# Minimum direct gap and effective electron mass results for crystals of space group C2 that contain oxygen

The table below lists the minimum direct gap and effective electron mass of 11 crystals of space group C2 that contain oxygen, calculated with mBJ in VASP 6.6.1. The crystal structures had been relaxed with PBE beforehand.

```
crystal	minimum direct gap (eV)	electron mass (mₑ)
Si3GeO8	7.23	0.87
Hf2GeO6	7.09	1.30
Si2GeO6	7.04	0.66
AlGaN2O8	6.92	0.80
Na2AlInSi4O12	6.47	0.54
Zr2GeO6	6.06	1.85
LuScSi2O7	6.06	5.39
B3BiO6	5.42	1.25
SnSiO4	4.60	0.90
SiSn2CO8	4.44	0.81
GePb2O6	1.41	0.32
```

Sorting the entries by minimum direct gap did not bring any order into the effective electron mass. The effective electron mass was largest for LuScSi2O7 (5.39 mₑ) and smallest for GePb2O6 (0.32 mₑ).